**A table of crystals that contain arsenic with their Fermi velocity and elastic constant C44**

The table below lists the Fermi velocity and elastic constant C44 of 11 crystals that contain arsenic, as calculated with PBEsol in the unnamed plane-wave code. The mean atomic mass in the table is not a result of the calculations. It follows directly from the chemical formula.

| crystal | mean Fermi velocity (×10⁵ m/s) | C44 (GPa) | mean atomic mass (u) |
|---|---|---|---|
| NbAs (NiAs type) | 2.61 | 107 | 83.9 |
| Ti2AsC (R-3m) | 2.98 | 96 | 45.7 |
| HfTiAsC (P3m1) | 2.99 | 33 | 78.3 |
| Ta2AsP (P-6m2) | 3.23 | 205 | 116.9 |
| Mo2AsN (P-6m2) | 4.54 | 149 | 70.2 |
| Sc2AsSe (R-3m) | 5.83 | 74 | 61.0 |
| Ni2SbAs (P-6m2) | 5.84 | 51 | 78.5 |
| AlWAsC (P3m1) | 6.57 | 51 | 74.4 |
| Zr2AsN (P4/mmm) | 7.48 | 55 | 67.8 |
| Cd2AsH (P4/mmm) | 7.85 | 16 | 75.2 |
| In2SbAs (P-4m2) | 9.59 | 29 | 106.6 |

- Of the crystals in the table, Ta2AsP has the highest elastic constant C44, at 205 GPa, and Cd2AsH the lowest, at 16 GPa.
- In most cases, the crystals whose Fermi velocity is higher are those whose elastic constant C44 is lower.
- Consider, as a counterexample, Sc2AsSe and HfTiAsC. The Fermi velocity is 5.83 ×10⁵ m/s for Sc2AsSe and 2.99 ×10⁵ m/s for HfTiAsC, whereas the elastic constant C44 is 74 GPa and 33 GPa, so the elastic constant C44 of Sc2AsSe is higher despite its higher Fermi velocity.
- A further exception should be recorded. Of Ta2AsP and NbAs, it is Ta2AsP that has the higher Fermi velocity (3.23 ×10⁵ m/s, compared with 2.61 ×10⁵ m/s for NbAs). Nevertheless, its elastic constant C44 is higher, with 205 GPa for Ta2AsP and 107 GPa for NbAs.